# A table of ionisation energy, electron affinity and minimum direct gap for sheets that contain bismuth

We calculated the ionisation energy, electron affinity and minimum direct gap for 16 sheets that contain bismuth and collected the results in the table below. The method was LDA, and the program was VASP. We did not relax the structures in this step. They had already been relaxed with PBE+D3(BJ).

| crystal | form | ionisation energy (eV) | electron affinity (eV) | minimum direct gap (eV) |
|---|---|---|---|---|
| BiSbS3 | 3 layers | 6.00 | 5.511 | 0.496 |
| NbBiSe2S2 | single layer | 5.75 | 5.505 | 0.334 |
| Bi4TeSe5 | 2 layers | 5.75 | 5.337 | 0.454 |
| BiSbSe3 | 2 layers | 5.63 | 5.222 | 0.423 |
| BiClO | 2 layers | 7.70 | 5.159 | 3.034 |
| NaBiCl4 | single layer | 7.75 | 5.083 | 2.889 |
| Bi2TeSe2 | parallel, Se over Se | 5.86 | 5.059 | 0.945 |
| BiSbN2F2 | single layer | 6.75 | 5.049 | 1.951 |
| Bi2Te2S | 3 layers | 5.26 | 4.901 | 0.387 |
| BiSbS2I2 | 2 layers | 6.39 | 4.875 | 1.538 |
| Bi4Te5Se | 2 layers | 5.28 | 4.841 | 0.514 |
| BiSbTe2Se | 2 layers | 5.17 | 4.801 | 0.455 |
| Bi3SbTe6 | 2 layers | 5.18 | 4.737 | 0.481 |
| BiSb3Te6 | single layer | 5.26 | 4.517 | 0.894 |
| Bi2PICl2 | 2 layers | 5.33 | 4.364 | 1.041 |
| CdBiClO2 | single layer | 7.14 | 4.075 | 3.084 |

The largest minimum direct gap in the table belonged to CdBiClO2, with 3.084 eV, and the smallest to NbBiSe2S2, with 0.334 eV. Next we compared the minimum direct gap with the ionisation energy. Crystals with a larger minimum direct gap mostly had a higher ionisation energy as well, though not in every case.

Not all crystals followed this. Compared with NbBiSe2S2, Bi3SbTe6 had a larger minimum direct gap, 0.481 eV against 0.334 eV, and still a lower ionisation energy, 5.18 eV against 5.75 eV. Averaged over the 4 crystals that contain chlorine, the minimum direct gap was 2.512 eV. Averaged over the others, it was 0.739 eV.